**Crystals of three elements: minimum direct gaps**

GPAW calculations with r2SCAN give the minimum direct gaps listed here for 10 crystals of three elements. The crystal structures were relaxed beforehand with PBEsol. The mean atomic mass is not a calculated result. It follows from the formula.

```json
[
  {"crystal": "NbInO4 (Cmmm)", "mean atomic mass (u)": 45.29, "minimum direct gap (eV)": 2.6},
  {"crystal": "ZrGeO4 (P-4m2)", "mean atomic mass (u)": 37.98, "minimum direct gap (eV)": 1.6},
  {"crystal": "Zn3Se2S (P3m1)", "mean atomic mass (u)": 64.36, "minimum direct gap (eV)": 2.0},
  {"crystal": "TaInC2 (P6_3mc)", "mean atomic mass (u)": 79.95, "minimum direct gap (eV)": 1.9},
  {"crystal": "CaZn2P2 (P-3m1)", "mean atomic mass (u)": 46.56, "minimum direct gap (eV)": 1.5},
  {"crystal": "Si4GeSn (Imm2)", "mean atomic mass (u)": 50.61, "minimum direct gap (eV)": 0.5},
  {"crystal": "Rb4PCl (P-6m2)", "mean atomic mass (u)": 68.05, "minimum direct gap (eV)": 0.8},
  {"crystal": "MgZn3O4 (P3m1)", "mean atomic mass (u)": 35.56, "minimum direct gap (eV)": 1.5},
  {"crystal": "LiGaS2 (Pmn2_1)", "mean atomic mass (u)": 35.20, "minimum direct gap (eV)": 2.0},
  {"crystal": "LiYTe2 (R-3m)", "mean atomic mass (u)": 87.76, "minimum direct gap (eV)": 2.4}
]
```

Minimum direct gap ranges from 0.5 eV for Si4GeSn to 2.6 eV for NbInO4. The minimum direct gap does not follow the mean atomic mass in any clear way here.